### Volume per atom, density and formation energy for a set of crystals of three elements

The table lists the volume per atom, density and formation energy of 7 crystals of three elements, calculated with PBEsol in VASP. Unlike the other columns, the mean atomic mass is fixed by the formula.

```
crystal    structure  volume per atom (Å³)  mean atomic mass (u)  density (g/cm³)  formation energy (eV/atom)
Ga3InSb4         R3m                  30.1                101.38             5.60                     −0.0945
CaCdPb         P-62m                  27.0                119.90             7.37                     −0.4289
In2AsP         F-43m                  26.8                 83.88             5.20                     −0.1916
SiPbAs2         P3m1                  26.7                 96.28             5.98                      0.2616
Pd7Si2Ge2       P3m1                  15.5                 86.03             9.21                     −0.4635
Al2NiAg          R3m                  14.5                 55.13             6.32                     −0.0806
Fe4CoNi           Pm                  10.9                 56.83             8.63                      0.0260
```

The volume per atom mostly rises with the mean atomic mass: a higher mean atomic mass tends to come with a larger volume per atom. CaCdPb goes against this: its mean atomic mass is higher than that of Ga3InSb4 (119.90 u against 101.38 u), yet its volume per atom is smaller (27.0 Å³ against 30.1 Å³). Of all entries, Ga3InSb4 has the largest volume per atom, at 30.1 Å³, while Fe4CoNi has the smallest, at 10.9 Å³.